Mean nearest-neighbour distance and effective hole mass, calculated with PBE+U in VASP 6.6.1, for 6 crystals of space group P3m1 that contain sulfur. Values are below. Mean atomic mass here is a formula value, not an output of the runs.

```
crystal    mean atomic mass (u)  mean nearest-neighbour distance (Å)  hole mass (mₑ)
HgPbS2                    118.0                               2.6639             0.7
MgPb2SeS2                  97.0                               2.8498             0.2
ZnPbSeS                    95.9                               2.5377             0.5
ZnPbS2                     84.2                               2.4654             0.6
MgPbS2                     73.9                               2.5672             0.7
Zn2SeS                     60.4                               2.3752             0.4
```

The mean nearest-neighbour distance of MgPb2SeS2 is the largest here, 2.8498 Å. That of Zn2SeS is the smallest, 2.3752 Å. Sorting by mean nearest-neighbour distance roughly sorts by mean atomic mass too. A larger mean nearest-neighbour distance mostly goes with a higher mean atomic mass. MgPb2SeS2 is an exception with respect to HgPbS2. Its mean nearest-neighbour distance is larger (2.8498 Å against 2.6639 Å), but its mean atomic mass is lower (97.0 u against 118.0 u).